Below are calculated values of band gap and effective hole mass for 7 crystals that contain phosphorus. All calculations used TPSS in Quantum ESPRESSO. Structural relaxation was done separately, with r2SCAN, prior to these calculations.

| crystal | structure | band gap (eV) | hole mass (mₑ) |
|---|---|---|---|
| Ba3BPO7 | P6_3mc | 4.00 | 1.9 |
| Ba3AlPO7 | P6_3mc | 3.84 | 1.4 |
| Li5PS4Cl2 | Amm2 | 2.98 | 1.5 |
| TaNbP2O10 | Pm | 2.26 | 2.7 |
| Al2BP3 | P3m1 | 1.12 | 0.4 |
| B2PN | P3m1 | 0.55 | 0.3 |
| Al3P2N | P3m1 | 0.36 | 0.4 |

- The extremes of effective hole mass are 2.7 mₑ for TaNbP2O10 and 0.3 mₑ for B2PN.
- As a rule, the effective hole mass is larger for the crystals whose band gap is larger.
- One exception is Ba3AlPO7 against TaNbP2O10: Ba3AlPO7 has the larger band gap (3.84 eV against 2.26 eV), yet its effective hole mass is smaller (1.4 mₑ against 2.7 mₑ).
- The 3 crystals that contain oxygen have a mean effective hole mass of 2.0 mₑ. The others average 0.7 mₑ.